The table lists density, volume per atom, Debye temperature and bulk modulus for 11 crystals that contain germanium, calculated with PET-OMat-S in UPET.

| crystal | structure | density (g/cm³) | volume per atom (Å³) | elastic Debye temperature (K) | bulk modulus (GPa) |
|---|---|---|---|---|---|
| Co3SiGe | P3m1 | 7.40 | 12.45 | 409 | 175.4 |
| AlCo2Ge2 | P-3m1 | 7.04 | 13.69 | 425 | 140.8 |
| Li18Si7Ge | P3m1 | 1.68 | 14.96 | 554 | 38.3 |
| NbWSi2Ge2 | Amm2 | 8.77 | 15.09 | 502 | 164.4 |
| TaVGe4 | Pmc2_1 | 8.81 | 16.41 | 396 | 137.4 |
| Zr3TiSi4Ge4 | C222 | 5.89 | 17.02 | 474 | 116.1 |
| Ge12SnC3 | Pm | 5.45 | 19.55 | 334 | 72.0 |
| Hf8Al3Ge | P422 | 10.89 | 20.09 | 288 | 114.2 |
| GeSnO4 | F-43m | 2.82 | 25.10 | 287 | 90.3 |
| SiGe4Sn5 | Cm | 5.16 | 29.36 | 252 | 45.2 |
| Ge2Sn3Pb | P3m1 | 5.83 | 33.61 | 172 | 36.2 |

Among these crystals, Li18Si7Ge has the highest Debye temperature, 554 K, and Ge2Sn3Pb has the lowest, 172 K. Crystals with a higher Debye temperature tend to have a smaller volume per atom, though not in every case. The tendency does not hold for NbWSi2Ge2 and Co3SiGe. Although the Debye temperature of NbWSi2Ge2 is higher (502 K compared with 409 K), its volume per atom of 15.09 Å³ is larger than the 12.45 Å³ of Co3SiGe. The mean Debye temperature is 261 K for the 4 crystals that contain tin and 435 K for all other entries.